Calculated minimum direct gaps across crystals of space group P4/mmm

For 17 crystals of space group P4/mmm, the minimum direct gaps listed here were calculated with r2SCAN, using VASP. Structural relaxation preceded these calculations and was done with PBE. The mean atomic mass in the table is not a result of the calculations but follows from the formula.

```
crystal     minimum direct gap (eV)  mean atomic mass (u)
SnPb3Te4                        0.6                156.34
Pb2TeSe                         0.5                155.24
CsSnI2Cl                        0.6                108.17
KLaHf2Se6                       0.9                100.88
Ba3CdP2O                        0.9                 86.05
LaTaPb2O6                       0.4                 83.03
Rb2BrCl                         4.9                 71.57
K2SnPbCl6                       1.6                 61.68
Ba2TaAlO6                       1.7                 57.86
Sr3HfSn2O9                      2.8                 54.85
Ca6BiPCl6                       2.1                 49.51
HfTiGe2O6                       2.0                 46.76
LaYGa2O6                        4.0                 46.33
SrCaSn2O6                       2.8                 46.11
CsYTi2O6                        2.1                 41.35
SrCaZr2O6                       4.2                 40.61
Li6BrClO2                       5.3                 18.90
```

Of the crystals listed, Li6BrClO2 has the largest minimum direct gap, 5.3 eV, and LaTaPb2O6 the smallest, 0.4 eV. As a rule, the minimum direct gap tends to be smaller where the mean atomic mass is higher. For Rb2BrCl, the mean atomic mass of 71.57 u exceeds the 41.35 u of CsYTi2O6, yet its minimum direct gap is larger, 4.9 eV against 2.1 eV, contrary to the trend.